Table entries give the densities of states near the Fermi level for 10 crystals that contain indium. These values come from LDA calculations carried out in Quantum ESPRESSO 7.5. Before these calculations, all structures were relaxed with r2SCAN. Mean atomic masses are taken from the formula of each crystal.

| crystal | structure | DOS within 0.2 eV of the Fermi level (states/eV per atom) | mean atomic mass (u) |
|---|---|---|---|
| Al3InAs4 | P2/m | 0.292 | 62 |
| ScInGeO | R-3m | 0.366 | 62 |
| InN | rock salt | 0.039 | 64 |
| Sc2In | P6_3/mmc | 1.508 | 68 |
| In4AsN3 | Pmm2 | 0.101 | 72 |
| Cr2In | I4/mmm | 0.935 | 73 |
| Zr2InC | P6_3/mmc | 0.290 | 77 |
| In2Pd | I4/mmm | 0.246 | 112 |
| InSnTe2 | P4/mmm | 0.437 | 122 |
| InAg2AuPd | R3m | 0.321 | 127 |

The density of states near the Fermi level and the mean atomic mass appear to vary independently of each other within this set. The density of states near the Fermi level ranges from 0.039 states/eV per atom for InN to 1.508 states/eV per atom for Sc2In.